Calculated formation energy and volume per atom of crystals of space group Imm2 that contain tellurium

For 13 crystals of space group Imm2 that contain tellurium I computed the formation energy and volume per atom with LDA in GPAW 26.7.0. The table gives the results.

| crystal | formation energy (eV/atom) | volume per atom (Å³) |
|---|---|---|
| Sc2GeTeS3 | -1.261 | 21.182 |
| Sc2GeTe2Se2 | -1.004 | 24.579 |
| Sc2GeTe3S | -0.943 | 25.407 |
| Sc2GeTe3Se | -0.912 | 25.729 |
| MgZn2Te3 | -0.533 | 28.491 |
| ZnCd2Te2S | -0.455 | 27.373 |
| Cd3HgTe3S | -0.353 | 30.369 |
| ZnHg4Te5 | -0.206 | 31.798 |
| CdHg4Te5 | -0.203 | 33.095 |
| GeBi2Te2Se2 | -0.118 | 29.123 |
| GeBi2Te3Se | -0.085 | 30.666 |
| GeSb2Te2Se2 | -0.074 | 27.623 |
| GeSb2Te3Se | -0.045 | 28.968 |

Crystals with a larger volume per atom mostly have a higher formation energy as well. Compared with GeSb2Te2Se2, Cd3HgTe3S has a larger volume per atom (30.369 Å³ against 27.623 Å³) and still a formation energy that is lower (-0.353 eV/atom against -0.074 eV/atom).